Computed net spin moments per atom for crystals that contain manganese

The table below lists the net spin moments per atom of 8 crystals that contain manganese, as calculated with PBE in SIESTA 5.4.2. Before the present calculations, PBEsol had been used to relax the crystal structures. It should be stated that the mean atomic mass follows from the formula alone and is not a calculated quantity.

```
crystal             net moment per atom (μB)  mean atomic mass (u)
VMnSi2 (P2_1)                           0.23                    41
MnCr4FeS8 (F-43m)                       1.47                    41
MnFe2 (Fmmm)                            1.69                    56
Mn3Zn4Cr (P4/mmm)                       1.46                    60
Mn2Cu3 (C2/m)                           1.34                    60
MnNiAs (Pmm2)                           0.74                    63
MnCoNi5Pd (P4/mmm)                      1.14                    64
Mn2NiCuBi2 (P-4m2)                      1.47                   108
```

A comparison of net spin moment per atom and mean atomic mass across the table reveals no clear trend. Of the crystals in the table, MnFe2 has the largest net spin moment per atom, at 1.69 μB, and VMnSi2 the smallest, at 0.23 μB. An almost identical net spin moment per atom, 1.46 μB for Mn3Zn4Cr and 1.47 μB for Mn2NiCuBi2, does not lead to a similar mean atomic mass. The values are 60 u and 108 u.